The following table gathers calculated values of the effective electron mass, density, mean nearest-neighbour distance and effective hole mass for 6 crystals that contain nitrogen. All of them come from rVV10 calculations carried out in VASP 6.6.1.

```
crystal	structure	electron mass (mₑ)	density (g/cm³)	mean nearest-neighbour distance (Å)	hole mass (mₑ)
H4CN2O	P2_12_12	0.86	1.54	1.0842	2.9
H4CN2O	P-42_1m	0.75	1.43	1.0862	4.7
H4CSN2	P-42_1m	1.74	1.30	1.1503	2.2
H9C12S2NO	P2_1/c	3.36	1.56	1.2131	1.8
AlB2N3	Fmm2	0.65	2.41	1.5226	1.1
HfTiN2F2	P-4m2	3.15	7.36	2.1168	1.1
```

Crystals with a higher density mostly show a smaller effective hole mass, even if a few do not follow this pattern. The tendency breaks down for H4CN2O (P2_12_12) and H4CSN2: H4CN2O (P2_12_12) has the higher density of the two (1.54 g/cm³ against 1.30 g/cm³), yet its effective hole mass (2.9 mₑ) is larger than that of H4CSN2 (2.2 mₑ). The density spans a range from 1.30 g/cm³ for H4CSN2 to 7.36 g/cm³ for HfTiN2F2. A useful split is between the 3 crystals that contain oxygen and the others. The mean density is 1.51 g/cm³ for the former and 3.69 g/cm³ for the latter. A word of caution is in order. Such calculations do not establish that all of these crystals can be made, and some exist only on paper.